I calculated the maximum atomic spin moment and density of states near the Fermi level of 16 crystals of space group P4/mmm that contain oxygen with LAK in VASP, and the results are in the table below. The crystal structures were relaxed beforehand with a different method, PBE.

| crystal | max. spin moment of an atom (μB) | DOS within 0.2 eV of the Fermi level (states/eV per atom) |
|---|---|---|
| Sr2Ni2O5 | 1.52 | 0.61 |
| BaCo2Bi2O | 2.15 | 0.48 |
| CoAgO2 | 2.71 | 0.40 |
| NaNb2FeO6 | 3.30 | 0.35 |
| LaFeSO2 | 3.80 | 0.26 |
| Ba2TiTaO6 | 0.53 | 0.22 |
| CaFeCO2 | 3.04 | 0.19 |
| SrFeCO2 | 3.12 | 0.18 |
| BaFeCO2 | 3.26 | 0.15 |
| FePbCO2 | 3.17 | 0.13 |
| BaCaFe2O6 | 3.55 | 0.11 |
| Ca2NbFeO6 | 4.13 | 0.08 |
| Ca2FeSbO6 | 4.12 | 0.08 |
| AlFeBi2O6 | 4.07 | 0.08 |
| NbFePb2O6 | 4.19 | 0.05 |
| TaFeSn2O6 | 4.19 | 0.03 |

- On the whole, the density of states near the Fermi level tends to be lower where the maximum atomic spin moment is larger.
- This does not hold for LaFeSO2 and FePbCO2. Although LaFeSO2 has a larger maximum atomic spin moment, 3.80 μB against 3.17 μB, its density of states near the Fermi level of 0.26 states/eV per atom is higher than the 0.13 states/eV per atom of FePbCO2.
- Of CoAgO2 and Ba2TiTaO6, CoAgO2 has the larger maximum atomic spin moment, 2.71 μB to 0.53 μB, and still its density of states near the Fermi level (0.40 states/eV per atom) is higher than that of Ba2TiTaO6 (0.22 states/eV per atom). So this pair breaks the tendency too.